Results for films that contain arsenic: surface energy and band gap

We calculated the surface energy and band gap of 6 films that contain arsenic with LDA, using Quantum ESPRESSO 7.5, and collect the values below.

```
crystal,crystal structure,film,surface energy (J/m²),band gap (eV)
PdAs2(001),Pa-3,11.9 Å,1.10,0.000
GaInSbAs(11-20),P3m1,4.2 Å,0.40,1.330
AlInSbAs(11-20),P3m1,8.5 Å,0.45,0.979
SrAgAs(11-20),P6_3/mmc,4.4 Å,0.98,0.585
SrPtAs(11-20),P6_3/mmc,4.2 Å,0.98,0.000
Al2Ga2InAs5(010),Imm2,8.1 Å,0.79,0.896
```

Crystals with a larger band gap mostly have a lower surface energy.